## Computed formation energy and net spin moment per atom for crystals that contain zinc

The following table gives calculated values for 11 crystals that contain zinc. The formation energy and net spin moment per atom were computed with PBE, and all runs were performed with Quantum ESPRESSO.

```json
[
  {"crystal": "Mn4Zn3Au (P4/mmm)", "formation energy (eV/atom)": 0.0525, "net moment per atom (μB)": 1.74},
  {"crystal": "ZnCrInFe (P4mm)", "formation energy (eV/atom)": 0.2882, "net moment per atom (μB)": 1.33},
  {"crystal": "Mn2ZnAl (P4/mmm)", "formation energy (eV/atom)": -0.1091, "net moment per atom (μB)": 1.32},
  {"crystal": "Mn2ZnCdSe4 (Pm)", "formation energy (eV/atom)": -0.5235, "net moment per atom (μB)": 1.25},
  {"crystal": "ZnFeNiAu (Pmm2)", "formation energy (eV/atom)": 0.0597, "net moment per atom (μB)": 0.82},
  {"crystal": "ZnCo (P6/mmm)", "formation energy (eV/atom)": 0.1097, "net moment per atom (μB)": 0.65},
  {"crystal": "MnZn3 (P-6m2)", "formation energy (eV/atom)": 0.0638, "net moment per atom (μB)": 0.59},
  {"crystal": "ZnCuF4 (I4/mcm)", "formation energy (eV/atom)": -1.8131, "net moment per atom (μB)": 0.17},
  {"crystal": "MgZn2CuO4 (P-42m)", "formation energy (eV/atom)": -1.4028, "net moment per atom (μB)": 0.12},
  {"crystal": "ZnIn4CuO8 (F-43m)", "formation energy (eV/atom)": -1.3223, "net moment per atom (μB)": 0.07},
  {"crystal": "V2ZnO4 (I4_1/amd)", "formation energy (eV/atom)": -2.0425, "net moment per atom (μB)": 0.00}
]
```

The highest formation energy in the table belongs to ZnCrInFe (0.2882 eV/atom), the lowest to V2ZnO4 (−2.0425 eV/atom). Where the formation energy is higher, the net spin moment per atom is usually larger too.

One departure from the trend concerns ZnCo and Mn4Zn3Au. With a formation energy of 0.1097 eV/atom, ZnCo lies above Mn4Zn3Au at 0.0525 eV/atom, but its net spin moment per atom, 0.65 μB, is smaller than that of Mn4Zn3Au, 1.74 μB. The tendency is not followed by MnZn3 and Mn2ZnAl either. For MnZn3 the formation energy is 0.0638 eV/atom and for Mn2ZnAl it is −0.1091 eV/atom, so that MnZn3 has the higher formation energy. Its net spin moment per atom, however, is smaller: 0.59 μB for MnZn3 against 1.32 μB for Mn2ZnAl. Taking separately the 3 crystals that contain oxygen, one obtains a mean formation energy of −1.5892 eV/atom. The other crystals give a mean of −0.2340 eV/atom.